For 12 crystals of four elements, the volume per atom and density were computed at the revPBE+D3(BJ) level in CP2K and are listed here. The column for mean atomic mass came from the formula alone, not from the calculations.

```
crystal	structure	volume per atom (Å³)	mean atomic mass (u)	density (g/cm³)
ZnCdHg2Te4	I-42m	32.856	136.17	6.882
AgBiTeSe	R3m	31.014	130.86	7.006
GaIn2Sb2As	Cm	30.372	102.97	5.630
GaIn6Sb2As5	R3m	29.318	98.34	5.570
Rb2InAgCl6	Fm-3m	28.591	60.63	3.522
Al2InAsP2	P3m1	22.245	50.94	3.803
Al3Ga2As3P2	Imm2	21.339	50.71	3.946
Na2CaOF2	P4/mmm	16.971	23.34	2.284
RbAlGeO4	P6_3	16.222	35.58	3.642
Hg2GeSnO5	P3m1	14.416	74.72	8.607
AlGaIn2O6	R3	10.817	42.23	6.483
Al2GaInO6	R3	9.906	33.45	5.607
```

The volume per atom ranged from 9.906 Å³ for Al2GaInO6 to 32.856 Å³ for ZnCdHg2Te4. As a tendency, a higher mean atomic mass went with a larger volume per atom in this table. Comparing Hg2GeSnO5 with Al3Ga2As3P2 gave an exception. Hg2GeSnO5 had a higher mean atomic mass, 74.72 u against 50.71 u, and still a volume per atom that was smaller, 14.416 Å³ against 21.339 Å³. Averaged over the 5 crystals that contain oxygen, the volume per atom was 13.666 Å³. For the remaining crystals the mean was 27.962 Å³.